Calculated values of density, effective electron mass, effective hole mass and band gap are given below for 14 crystals that contain tellurium. All calculations used TPSS and were run in VASP.

| crystal | structure | density (g/cm³) | electron mass (mₑ) | hole mass (mₑ) | band gap (eV) |
|---|---|---|---|---|---|
| In2TeS2 | I4_1md | 4.20 | 0.25 | 2.3 | 1.7 |
| Al2TeS2 | I4_1md | 3.15 | 0.48 | 1.8 | 2.8 |
| Li3NbTe2S2 | Cmm2 | 2.76 | 1.57 | 1.3 | 1.9 |
| Mg3Te2Se | Imm2 | 3.56 | 0.19 | 0.8 | 2.3 |
| CsLiTe | P4/nmm | 4.09 | 0.36 | 0.8 | 2.6 |
| KLiTe | P4/nmm | 3.13 | 0.25 | 0.7 | 2.7 |
| MgSn2TeO6 | Fm-3m | 6.42 | 0.49 | 0.5 | 2.1 |
| Li2Te | antifluorite | 3.38 | 0.35 | 0.5 | 2.6 |
| MgCdTeS | R3m | 4.20 | 0.16 | 0.3 | 1.0 |
| Bi2Sb2Te5Se | Pm | 6.77 | 0.12 | 0.3 | 0.5 |
| Zn3Te2Se | Imm2 | 5.51 | 0.10 | 0.2 | 1.2 |
| Cd3Te2Se | Imm2 | 5.49 | 0.07 | 0.2 | 0.7 |
| MgHgTeSe | R3m | 5.65 | 0.05 | 0.1 | 0.4 |
| Sb2As2Te5Se | Pm | 6.05 | 0.55 | 0.1 | 0.3 |

On the whole, crystals with a larger band gap also have a larger effective hole mass. Compare KLiTe with In2TeS2: band gap 2.7 eV against 1.7 eV, effective hole mass 0.7 mₑ against 2.3 mₑ. Here the larger band gap comes with a smaller effective hole mass, contrary to the tendency. Another exception concerns Li2Te and Li3NbTe2S2. Although Li2Te has the larger band gap of the two, 2.6 eV as opposed to 1.9 eV, its effective hole mass of 0.5 mₑ is smaller than the 1.3 mₑ found for Li3NbTe2S2. Al2TeS2 shows the largest band gap in the table, at 2.8 eV, whilst Sb2As2Te5Se shows the smallest, at 0.3 eV. Splitting the table, the 6 crystals that contain selenium give a mean band gap of 0.9 eV and the others 2.2 eV.